Minimum direct gaps computed for crystals of space group P3m1 that contain nitrogen

Listed below are the minimum direct gaps of 9 crystals of space group P3m1 that contain nitrogen, as calculated using PBEsol and the SIESTA 5.4.2 code. The crystal structures had previously been relaxed with PBE. Only the mean atomic mass is taken directly from the formula rather than from the calculations.

<table>
<tr><th>crystal</th><th>mean atomic mass (u)</th><th>minimum direct gap (eV)</th></tr>
<tr><td>Ga5InN6</td><td>45.62</td><td>0.703</td></tr>
<tr><td>Al3Ga2In3N8</td><td>42.31</td><td>0.586</td></tr>
<tr><td>Sc2GaInN4</td><td>41.31</td><td>1.362</td></tr>
<tr><td>Al2GaInN4</td><td>36.82</td><td>1.218</td></tr>
<tr><td>AlInBN3</td><td>32.44</td><td>0.283</td></tr>
<tr><td>YAl3N4</td><td>28.23</td><td>2.581</td></tr>
<tr><td>Sc2Al5BN8</td><td>21.73</td><td>2.646</td></tr>
<tr><td>ScAl2BN4</td><td>20.72</td><td>2.302</td></tr>
<tr><td>Al3BN4</td><td>18.47</td><td>4.236</td></tr>
</table>

The minimum direct gap ranges from 0.283 eV for AlInBN3 to 4.236 eV for Al3BN4. As a rule, though not without exceptions, crystals whose mean atomic mass is higher have a smaller minimum direct gap. One departure from the trend involves Ga5InN6 and AlInBN3: Ga5InN6 has the higher mean atomic mass of the two (45.62 u versus 32.44 u) but the larger minimum direct gap (0.703 eV versus 0.283 eV).